### Results for crystals that contain oxygen, effective hole mass and minimum direct gap

Here are calculated values for 16 crystals that contain oxygen, covering effective hole mass and minimum direct gap, obtained with PBEsol using SIESTA 5.4.2. The crystal structures were relaxed beforehand with r2SCAN.

```
crystal            structure  hole mass (mₑ)  minimum direct gap (eV)
ScTa3O9                 Pnma           1.623                      2.6
MgZn4O5                 Imm2           0.608                      1.2
Hf2SiSnO8               Pmmm           2.114                      1.8
ZrHf2TiO8               Pmm2           1.624                      2.9
NbAlPb2O6               Pmm2           0.483                      1.6
HfSnO3      cubic perovskite           0.375                      1.7
ZrHfO4                  Pmmm           1.957                      3.4
Hf2SiPbO8                 Pm           2.027                      1.3
TiAl2PbO6                R32           1.569                      1.2
HfTiAl4O10              Amm2           1.043                      3.3
ZrAl2PbO6                R32           1.236                      2.7
HfO2                  Pca2_1           1.820                      4.5
HfAl2PbO6                R32           1.267                      3.1
ZnSiO3                  Imm2           0.965                      2.7
LiLaTi2O6              I-42m           2.213                      2.0
Ba2TaAsO6              Fm-3m           0.327                      2.3
```

The minimum direct gap increases monotonically through TiAl2PbO6 1.2 eV, ZrAl2PbO6 2.7 eV, HfAl2PbO6 3.1 eV, which differ only by one element moving down its group. There is no obvious connection between the effective hole mass and the minimum direct gap across these crystals.